### Calculated band gaps of crystals of four elements

We calculated the band gaps of 6 crystals of four elements with SCAN, using VASP, and collected the results in the table below. The geometries come from an earlier relaxation with PBE. The mean atomic mass is not a calculated result. It follows directly from the formula.

\begin{tabular}{lrr}
\hline
crystal & mean atomic mass (u) & band gap (eV) \\
\hline
K4BiPO5 (Amm2) & 43.3 & 0.0 \\
CaOsSO2 (P4/mmm) & 58.9 & 0.0 \\
CoNiRu2Si8 (P4mm) & 45.4 & 0.0 \\
SiGe2SnO8 (Pmmm) & 35.0 & 1.7 \\
CaZr2SnO6 (P4/mmm) & 43.7 & 2.9 \\
Sr2ZrHfO6 (Pmma) & 54.1 & 4.2 \\
\hline
\end{tabular}

We see no clear link between the band gap and the mean atomic mass for these crystals.